## Crystals of space group P4/mmm: mean nearest-neighbour distance, formation energy and minimum optical phonon frequency

The mean nearest-neighbour distance, formation energy and minimum optical phonon frequency of 10 crystals of space group P4/mmm are given in the table. All of them were obtained from calculations with MACE-MPA-0 in MACE 0.3.16.

| crystal | mean nearest-neighbour distance (Å) | formation energy (eV/atom) | min. optical phonon at Γ (cm⁻¹) |
|---|---|---|---|
| CaHfAl2O6 | 1.981 | -3.04 | -179 |
| La2CdGeO6 | 2.117 | -2.30 | -205 |
| CuHgPb2O4 | 2.141 | -0.85 | -101 |
| InP2BrO4 | 2.149 | -1.01 | -465 |
| Nd2HgSnO6 | 2.212 | -1.83 | -256 |
| Ba2Na3LaO6 | 2.305 | -1.97 | -74 |
| CoRuSi4 | 2.354 | -0.38 | 157 |
| CaCuSe2 | 2.619 | -0.92 | 27 |
| MnFePt6 | 2.763 | -0.29 | 79 |
| Pb2TeSe | 3.207 | -0.47 | -52 |

CoRuSi4 has the highest minimum optical phonon frequency in the table, at 157 cm⁻¹. The lowest minimum optical phonon frequency belongs to InP2BrO4, at -465 cm⁻¹. As a rough guide, the crystals whose minimum optical phonon frequency is higher are mostly also the ones whose mean nearest-neighbour distance is larger.

An example that does not fit is CaHfAl2O6, whose minimum optical phonon frequency of -179 cm⁻¹ is higher than the -465 cm⁻¹ of InP2BrO4, while its mean nearest-neighbour distance, at 1.981 Å, is smaller than the 2.149 Å of InP2BrO4. Among the 6 crystals that contain oxygen, the minimum optical phonon frequency averages -213 cm⁻¹, while the other crystals average 53 cm⁻¹. In the phonon table, a negative frequency is how an imaginary frequency is listed. An imaginary frequency means that the structure is not stable in this form.